**Crystals of two elements: Poisson's ratio, shear modulus and density**

Below are Poisson's ratio, shear modulus and density for 10 crystals of two elements. Every value is a calculated result. The calculations used r2SCAN and were run in VASP 6.6.1.

| crystal | structure | Poisson's ratio | shear modulus (GPa) | density (g/cm³) |
|---|---|---|---|---|
| WMo3 | Fm-3m | 0.29 | 135.5 | 12.417 |
| Si3Ge | Cmcm | 0.21 | 66.3 | 3.148 |
| YP | rock salt | 0.21 | 63.6 | 4.341 |
| TaAs | rock salt | 0.35 | 55.2 | 11.793 |
| La2O3 | R-3c | 0.33 | 41.9 | 6.160 |
| GeSn | Pmma | 0.24 | 33.4 | 5.506 |
| MnAg3 | Cu3Au type | 0.35 | 32.9 | 9.179 |
| SiSn3 | P-4m2 | 0.25 | 31.5 | 5.118 |
| PdGe | NiAs type | 0.40 | 28.9 | 8.818 |
| InSe | Pnnm | 0.21 | 17.8 | 5.812 |

The density ranges from 3.148 g/cm³ for Si3Ge to 12.417 g/cm³ for WMo3. As a rule, the density is higher in crystals whose Poisson's ratio is higher. The tendency does not hold for every pair. For PdGe, the Poisson's ratio is higher than for WMo3 (0.40 and 0.29), but the density is lower (8.818 g/cm³ and 12.417 g/cm³).